The 15 films that contain aluminium below are listed with their mean nearest-neighbour distance and surface energy, computed by SevenNet-l3i5 in SevenNet.

```
crystal             crystal structure    film  mean nearest-neighbour distance (Å)  surface energy (J/m²)
AlP(110)                  zinc blende   9.7 Å                               2.3541                   0.87
AlCuTe2(11-20)                   R-3m   4.0 Å                               2.4895                   0.02
GaAlAs2(11-20)                    R3m  10.0 Å                               2.4619                   0.60
AlPt(110)                   CsCl type  10.9 Å                               2.6028                   0.85
Cs3AlF6(110)                    Fm-3m   9.8 Å                               2.1889                   0.30
AlGa2N3(100)                     Imm2   9.5 Å                               1.8857                   1.88
Ba2AlAs(010)                     Amm2  10.2 Å                               3.0258                   0.35
AlIn2As3(100)                   I-4m2   4.2 Å                               2.5624                   0.43
ThAl2(11-20)                   P6/mmm  11.0 Å                               2.7912                   1.17
YAl(110)                    CsCl type  10.1 Å                               3.0931                   0.85
SrAl2Si2(10-11)                 P-3m1  13.0 Å                               2.6359                   0.60
Al4GaSb3P2(11-20)                 R3m   8.3 Å                               2.5095                   0.49
HfAlPd(110)              half-Heusler   8.7 Å                               2.6224                   1.41
Al3CoCu(11-20)                   P3m1   6.1 Å                               2.4230                   1.45
AlGa2In2As5(11-20)                R3m   4.2 Å                               2.4808                   0.41
```

No crystal in the table exceeds AlGa2N3(100) in surface energy (1.88 J/m²), and none falls below AlCuTe2(11-20) (0.02 J/m²). The surface energy does not follow the mean nearest-neighbour distance in any consistent way here. Although SrAl2Si2(10-11) and HfAlPd(110) nearly agree in mean nearest-neighbour distance, at 2.6359 Å and 2.6224 Å, their values of surface energy are distinct: 0.60 J/m² and 1.41 J/m². Crystals that contain arsenic (4 in the table) average 0.45 J/m² in surface energy, against 0.90 J/m² for the others.